# Computed minimum optical phonon frequency, maximum zone-centre phonon frequency without LO shift and degree of spin polarisation near the Fermi level of crystals that contain iron

This log entry collects the minimum optical phonon frequency, maximum zone-centre phonon frequency without LO shift and degree of spin polarisation near the Fermi level of 6 crystals that contain iron, calculated at the PBEsol level in VASP.

| crystal | structure | min. optical phonon at Γ (cm⁻¹) | max. phonon at Γ, no LO shift (cm⁻¹) | degree of spin polarisation (%) |
|---|---|---|---|---|
| LiFe3 | Cu3Au type | 238 | 556.39 | 14 |
| FeNiF4 | Cmmm | 61 | 436.04 | 100 |
| Fe2PtSi | F-43m | 185 | 275.50 | 46 |
| Fe2Ni | antifluorite | 197 | 274.27 | 72 |
| NbFe3 | Fm-3m | 233 | 247.46 | 2 |
| FeOs2Sn | Heusler | 137 | 216.04 | 24 |

Range of degree of spin polarisation near the Fermi level: from 2 % for NbFe3 up to 100 % for FeNiF4. Set side by side, minimum optical phonon frequency and degree of spin polarisation near the Fermi level mostly run against each other, a higher minimum optical phonon frequency going with a lower degree of spin polarisation near the Fermi level. Not every pair follows the tendency. The minimum optical phonon frequency of Fe2Ni is higher than that of FeOs2Sn (197 cm⁻¹ versus 137 cm⁻¹), while its degree of spin polarisation near the Fermi level of 72 % is higher than the 24 % of FeOs2Sn.